# Table of energy above the bulk and mean nearest-neighbour distance for sheets that contain chlorine

This entry gives energy above the bulk and mean nearest-neighbour distance for 8 sheets that contain chlorine. The values come from r2SCAN+D3(BJ) calculations in VASP.

| crystal | form | energy above the bulk (J/m²) | mean nearest-neighbour distance (Å) |
|---|---|---|---|
| BiTeCl | 3 layers | 0.3 | 2.968 |
| SbAsI3Cl3 | single layer | 0.1 | 2.498 |
| AlCl3 | 2 layers | 0.2 | 2.318 |
| AgBiCl2O | 2 layers | 0.9 | 2.426 |
| AlClO | 2 layers | 0.2 | 2.001 |
| BeCl2 | 3 layers | 0.2 | 2.252 |
| YCl | single layer | 0.2 | 2.767 |
| CuCl2 | single layer | 0.2 | 2.278 |

The mean nearest-neighbour distance of BiTeCl is 2.968 Å, the largest here. The mean nearest-neighbour distance of AlClO is 2.001 Å, the smallest here. No clear trend connects mean nearest-neighbour distance with energy above the bulk for these crystals.